Crystals of three elements: elastic constant C33, Young's modulus and density

Table entries give the elastic constant C33, Young's modulus and density for 8 crystals of three elements. These values come from PET-OMat-S calculations carried out in UPET 0.3.1.

| crystal | C33 (GPa) | Young's modulus (GPa) | density (g/cm³) |
|---|---|---|---|
| CoCu2Pt2 (R3m) | 301.07 | 200 | 14.240 |
| Pb2SeS (R-3m) | 66.81 | 62 | 7.649 |
| CoPd2Si6 (P-3m1) | 168.30 | 106 | 5.408 |
| CoNi6Pt (P4/mmm) | 279.04 | 237 | 10.975 |
| Fe2Co7Pt (P3m1) | 274.20 | 143 | 10.223 |
| FeNi3Pt4 (P-4m2) | 313.18 | 217 | 15.797 |
| CrMo5N6 (P-3m1) | 714.19 | 494 | 8.697 |
| NbCoSi (P-62m) | 258.49 | 238 | 7.338 |

The elastic constant C33 ranges from 66.81 GPa for Pb2SeS to 714.19 GPa for CrMo5N6. Crystals with a higher elastic constant C33 tend to have a higher Young's modulus as well. The tendency does not hold for CoCu2Pt2 and NbCoSi. Of the two, CoCu2Pt2 has the higher elastic constant C33, at 301.07 GPa compared with 258.49 GPa. Its Young's modulus, however, is lower: 200 GPa compared with 238 GPa.